Table of calculated density and volume per atom: crystals that contain aluminium

For 13 crystals that contain aluminium, the density and volume per atom were calculated with r2SCAN, using VASP 6.6.1. The results are given in the table below. Unlike the other columns, the mean atomic mass comes from the formula alone, not from the calculations. Whether all of these crystals can be made is not something these calculations can tell. Some of them are known only on paper.

| crystal | structure | mean atomic mass (u) | density (g/cm³) | volume per atom (Å³) |
|---|---|---|---|---|
| Sc5AlN6 | R32 | 27.98 | 3.606 | 12.887 |
| Al8Pt7Ru | Pm-3m | 105.16 | 12.293 | 14.204 |
| TiNbAl2Ru | I4mm | 59.16 | 6.354 | 15.461 |
| Al2Ga3InP6 | Cm | 46.98 | 3.686 | 21.165 |
| Al3In3As2N4 | P3m1 | 52.61 | 5.203 | 16.789 |
| AlGa4Sb2As3 | Cm | 77.42 | 5.117 | 25.124 |
| MgAl2O4 | I4/mmm | 20.32 | 3.448 | 9.788 |
| AlGa2Sb2As | F222 | 80.81 | 6.120 | 21.927 |
| AlIn3Sb3P | Amm2 | 95.96 | 5.102 | 31.233 |
| YAl5N6 | C2/m | 25.65 | 4.552 | 9.358 |
| ScAlN2 | P4/mmm | 24.99 | 4.128 | 10.052 |
| AlBAs2 | I2_12_12_1 | 46.91 | 4.333 | 17.975 |
| Al3As2P | Cm | 43.63 | 3.288 | 22.036 |

The mean atomic mass and the density mostly move in the same direction. A crystal with a higher mean atomic mass usually also has a higher density. One exception: Al2Ga3InP6 has a higher mean atomic mass than YAl5N6 (46.98 u against 25.65 u), while the density of Al2Ga3InP6 is lower (3.686 g/cm³ against 4.552 g/cm³). Al2Ga3InP6 has heavier atoms than YAl5N6, which on its own would raise its density. Its atoms, however, take up more room: 21.165 Å³ per atom for Al2Ga3InP6 against 9.358 Å³ for YAl5N6. Because density is the ratio of mass to volume per atom, the volume difference decides the comparison. The density ranges from 3.288 g/cm³ for Al3As2P to 12.293 g/cm³ for Al8Pt7Ru.